This table gathers the band gap, surface energy and mean nearest-neighbour distance of 8 films with (110) faces, all computed at the r2SCAN level with VASP 6.6.1.

| crystal | crystal structure | film | band gap (eV) | surface energy (J/m²) | mean nearest-neighbour distance (Å) |
|---|---|---|---|---|---|
| CsTlICl(110) | P4mm | 6.8 Å | 3.88 | 0.08 | 3.12 |
| HgCdTe2(110) | Pmc2_1 | 8.0 Å | 1.33 | 0.17 | 2.77 |
| AgBr(110) | rock salt | 14.0 Å | 1.25 | 0.36 | 2.82 |
| PbS(110) | rock salt | 6.3 Å | 0.00 | 0.66 | 2.90 |
| Ta2O5(110) | C2/c | 9.1 Å | 3.47 | 1.14 | 1.89 |
| AlNiCu(110) | I4mm | 6.2 Å | 0.00 | 1.61 | 2.42 |
| Ti2AlCu(110) | Pmmm | 4.6 Å | 0.00 | 1.85 | 2.58 |
| PdPt(110) | P4/mmm | 5.8 Å | 0.00 | 1.92 | 2.72 |

A larger band gap usually goes along with a lower surface energy, although the pattern is not strict. The trend fails for Ta2O5(110) against AgBr(110): Ta2O5(110) leads in band gap (3.47 eV against 1.25 eV), but its surface energy is higher (1.14 J/m² against 0.36 J/m²).